Listed below are the calculated energy above the bulk, ionisation energy and band gap of 13 sheets that contain selenium. The calculations were done with rev-vdW-DF2 in VASP 6.6.1.

| crystal | form | energy above the bulk (J/m²) | ionisation energy (eV) | band gap (eV) |
|---|---|---|---|---|
| WMo2Se6 | single layer | 0.362 | 5.5 | 1.518 |
| GaIn3Se3S | single layer | 0.251 | 6.2 | 1.445 |
| AlSe | 3 layers | 0.276 | 5.2 | 1.375 |
| Pt3Se4S2 | single layer | 0.381 | 5.9 | 1.278 |
| PtSe2 | single layer | 0.422 | 5.9 | 1.276 |
| PbSe | 2 layers | 0.441 | 4.6 | 1.065 |
| Hf4Se3S5 | 2 layers | 0.331 | 6.0 | 0.723 |
| MgIn2Se4 | single layer | 0.248 | 5.5 | 0.696 |
| GeSnTeSe | 4 layers | 0.520 | 4.8 | 0.620 |
| HfSe2 | 4 layers | 0.363 | 5.7 | 0.397 |
| Sb6Te7Se2 | 2 layers | 0.350 | 5.1 | 0.362 |
| ZrSe2 | 2 layers | 0.349 | 5.7 | 0.328 |
| BiSb3Se6 | 2 layers | 0.342 | 5.5 | 0.309 |

Among the crystals in the table, WMo2Se6 has the largest band gap (1.518 eV) and BiSb3Se6 has the smallest band gap (0.309 eV). We find no clear connection between the band gap and the ionisation energy for these crystals.